Table of distance to the site's neighbours, change in volume per atom and density of states near the Fermi level for point defects in crystals that contain barium

For 7 point defects in crystals that contain barium I give here the distance to the site's neighbours, change in volume per atom and density of states near the Fermi level. The values come from my own calculations with PBE, run in VASP 6.6.1.

| crystal | crystal structure | defect | mean distance to neighbours (Å) | change in volume (%) | DOS within 0.4 eV of the Fermi level (states/eV per atom) |
|---|---|---|---|---|---|
| BaZn2 | Imma | La-doped, cell of 24 atoms | 3.720 | -8.825 | 0.74 |
| BaIn4Si3 | P4/mmm | 8.33% As | 2.998 | 1.007 | 0.47 |
| BaTiGe | P4/nmm | 12.5% In, −1.6% biaxial strain in the (001) plane | 2.871 | 0.104 | 1.27 |
| Ba2TiNbO6 | P4/mmm | 25% La | 2.840 | -1.043 | 0.28 |
| BaGa4Cu3 | P4/mmm | 16.7% Co | 2.476 | -1.761 | 0.52 |
| Ba2ZrNbO6 | Fm-3m | Sb-doped, cell of 40 atoms | 2.212 | 3.119 | 0.15 |
| Ba2TaSnO6 | P4/mmm | Nb-doped, cell of 40 atoms | 2.076 | -0.268 | 0.12 |

Where one crystal has a larger distance to the site's neighbours than another, its density of states near the Fermi level is usually higher too. The density of states near the Fermi level of La-doped BaZn2 is lower than that of BaTiGe with 12.5% In (0.74 states/eV per atom against 1.27 states/eV per atom), even though La-doped BaZn2 has the larger distance to the site's neighbours (3.720 Å against 2.871 Å). BaTiGe with 12.5% In and Ba2TiNbO6 with 25% La have nearly the same distance to the site's neighbours, 2.871 Å and 2.840 Å, but clearly different densities of states near the Fermi level: 1.27 states/eV per atom and 0.28 states/eV per atom.